## Shear moduli for crystals that contain gallium

For this exercise, 11 crystals that contain gallium were calculated with PBEsol+D3(BJ) in SIESTA, and the table gives their shear moduli. Unlike the other columns, the mean atomic mass comes straight from the formula and not from the calculations. These results do not settle whether each crystal can be made, and a few of them exist only on paper.

```
crystal           mean atomic mass (u)  shear modulus (GPa)
GaInSe2 (R3m)                    85.62                20.99
GaInTe2 (R3m)                   109.94                21.11
GaInS2 (R3m)                     62.17                24.74
Ga4TeSeS2 (P3m1)                 68.70                25.90
Ga2SeS (P-6m2)                   62.62                26.16
GaInAsP (Pmm2)                   72.61                37.05
GaAs (wurtzite)                  72.32                42.16
GaAs (Pa-3)                      72.32                45.26
GaP (wurtzite)                   50.35                51.21
AlGaPN (R3m)                     35.42                57.00
GaN (wurtzite)                   41.87               100.91
```

If we order the crystals by shear modulus, the mean atomic mass mostly falls along the list. Check GaAs (wurtzite) and GaInS2 for yourself. GaAs (wurtzite) has the higher shear modulus (42.16 GPa, against 24.74 GPa for GaInS2), yet its mean atomic mass (72.32 u) is higher than that of GaInS2 (62.17 u). Looking down the shear modulus column, the largest value belongs to GaN (100.91 GPa) and the smallest to GaInSe2 (20.99 GPa).